Calculations with UPET at the PET-OMat-S level have now been completed for 13 crystals of space group I-42m, and the table gives their volume per atom and density. As for the mean atomic mass, it is given by the formula rather than computed. From calculations of this kind alone, it cannot be said whether every one of these crystals can be made. Some exist only on paper.

```
crystal,volume per atom (Å³),density (g/cm³),mean atomic mass (u)
MgZnCd2Te4,34.1,5.02,103.11
In2CdSnAs4,29.6,5.33,95.06
ZnCu2SiTe4,27.3,5.57,91.37
Li2CdGeTe4,31.9,4.61,88.66
LiInCd2Se4,28.5,4.83,82.81
Cu2HgGeS4,20.4,5.37,66.07
FeCu2SnS4,20.0,4.47,53.74
NaHf2FeO6,12.3,7.16,53.18
Zr3HfO8,11.5,6.99,48.35
LaYTi2O6,12.1,5.77,41.95
LuYAl2O6,10.1,6.78,41.38
Si7Sn,22.0,2.98,39.41
Zn3BeO4,10.8,5.19,33.64
```

Where the mean atomic mass is higher, the volume per atom is usually larger too. Against this trend, NaHf2FeO6 has a higher mean atomic mass than Si7Sn (53.18 u and 39.41 u), but its volume per atom of 12.3 Å³ is smaller than the 22.0 Å³ of Si7Sn. Of the crystals listed, 5 contain oxygen. Their mean volume per atom is 11.4 Å³, while the remaining ones average 26.7 Å³.